# Table of ionisation energy, electron affinity and minimum direct gap for films that contain phosphorus

The table lists the ionisation energy, electron affinity and minimum direct gap of 18 films that contain phosphorus, calculated with r2SCAN in the unnamed plane-wave code. Before these calculations, the structures had been relaxed with PBEsol.

| crystal | crystal structure | film | ionisation energy (eV) | electron affinity (eV) | minimum direct gap (eV) |
|---|---|---|---|---|---|
| PaSbP(100) | – | 9 Å, P at the surface | 4.438 | 4.24 | 0.24 |
| AsP(11-20) | – | 9 Å, As at the surface | 5.111 | 4.80 | 0.31 |
| Al3SbAsP(010) | Cm | 6.1 Å | 5.507 | 5.10 | 0.57 |
| AlB2AsP2(11-20) | P3m1 | 8.3 Å | 4.866 | 4.66 | 0.58 |
| Ga5AsP4(11-20) | R3m | 5.8 Å | 5.520 | 4.97 | 0.77 |
| Ga2AsP(110) | I-42d | 5.9 Å | 5.391 | 4.90 | 0.78 |
| AlIn2SbP2(010) | Imm2 | 10.6 Å | 4.826 | 4.21 | 1.00 |
| Ga5SbAs2P2(100) | Imm2 | 8.0 Å | 4.870 | 4.01 | 1.02 |
| In5As3P2(11-20) | R3m | 8.5 Å | 5.264 | 3.89 | 1.37 |
| AlIn4Sb2P3(11-20) | R3m | 8.6 Å | 5.199 | 3.89 | 1.39 |
| In2AsP(11-20) | R3m | 8.5 Å | 5.296 | 3.88 | 1.42 |
| GaInAsP(010) | Cm | 10.2 Å | 5.298 | 4.13 | 1.44 |
| Ga3InSb2AsP(010) | Cm | 8.4 Å | 5.034 | 3.91 | 1.51 |
| Ga3SbAsP(11-20) | P3m1 | 8.1 Å | 5.084 | 3.99 | 1.52 |
| Al5As2P3(100) | Imm2 | 7.9 Å | 5.894 | 4.26 | 1.68 |
| Al4SbP3(11-20) | R3m | 4.0 Å | 5.934 | 3.69 | 2.26 |
| Li3PS4(100) | I-42m | 8.3 Å | 6.017 | 3.60 | 2.43 |
| Al2GaInP4(11-20) | R3m | 3.9 Å | 6.009 | 3.67 | 2.49 |

Crystals with a larger minimum direct gap tend to have a smaller electron affinity, though not without exception. Not every pair follows the tendency. Al5As2P3(100) has the larger minimum direct gap (1.68 eV, compared with 1.37 eV for In5As3P2(11-20)), yet its electron affinity is larger (4.26 eV, compared with 3.89 eV). If we take only the 12 crystals that contain arsenic, the mean electron affinity is 4.38 eV. The crystals outside this group give a mean of 3.88 eV.